Calculated values of Fermi velocity and formation energy for crystals of two elements

Using the unnamed code, r2SCAN+SOC calculations were carried out for 13 crystals of two elements. The table holds their calculated Fermi velocity and formation energy.

```json
[
  {"crystal": "InTe", "structure": "rock salt", "mean Fermi velocity (×10⁵ m/s)": 9.51, "formation energy (eV/atom)": -0.388},
  {"crystal": "Ag3Pt", "structure": "I4/mmm", "mean Fermi velocity (×10⁵ m/s)": 8.92, "formation energy (eV/atom)": 0.009},
  {"crystal": "AgPt", "structure": "Pmmn", "mean Fermi velocity (×10⁵ m/s)": 7.55, "formation energy (eV/atom)": -0.024},
  {"crystal": "CuAg", "structure": "Pmmn", "mean Fermi velocity (×10⁵ m/s)": 10.33, "formation energy (eV/atom)": 0.142},
  {"crystal": "PbBi", "structure": "P4/mmm", "mean Fermi velocity (×10⁵ m/s)": 10.06, "formation energy (eV/atom)": 0.081},
  {"crystal": "InAs", "structure": "rock salt", "mean Fermi velocity (×10⁵ m/s)": 7.68, "formation energy (eV/atom)": -0.159},
  {"crystal": "ThPt3", "structure": "Cu3Au type", "mean Fermi velocity (×10⁵ m/s)": 1.73, "formation energy (eV/atom)": -1.089},
  {"crystal": "Pt3Re", "structure": "I4/mmm", "mean Fermi velocity (×10⁵ m/s)": 4.89, "formation energy (eV/atom)": -0.010},
  {"crystal": "WN", "structure": "zinc blende", "mean Fermi velocity (×10⁵ m/s)": 4.23, "formation energy (eV/atom)": 0.194},
  {"crystal": "Cu3Pd", "structure": "Cu3Au type", "mean Fermi velocity (×10⁵ m/s)": 6.72, "formation energy (eV/atom)": -0.102},
  {"crystal": "BaSi2", "structure": "P6/mmm", "mean Fermi velocity (×10⁵ m/s)": 5.86, "formation energy (eV/atom)": -0.394},
  {"crystal": "NbPt", "structure": "NiAs type", "mean Fermi velocity (×10⁵ m/s)": 3.60, "formation energy (eV/atom)": -0.244},
  {"crystal": "InMo3", "structure": "P4/mmm", "mean Fermi velocity (×10⁵ m/s)": 3.41, "formation energy (eV/atom)": 0.241}
]
```

Sorting by the Fermi velocity did not bring the formation energy into any clear order here. Averaged over the 3 crystals that contain silver, the Fermi velocity was 8.93 ×10⁵ m/s, against 5.77 ×10⁵ m/s for the rest. Of all entries, CuAg gave the highest Fermi velocity (10.33 ×10⁵ m/s) and ThPt3 the lowest (1.73 ×10⁵ m/s).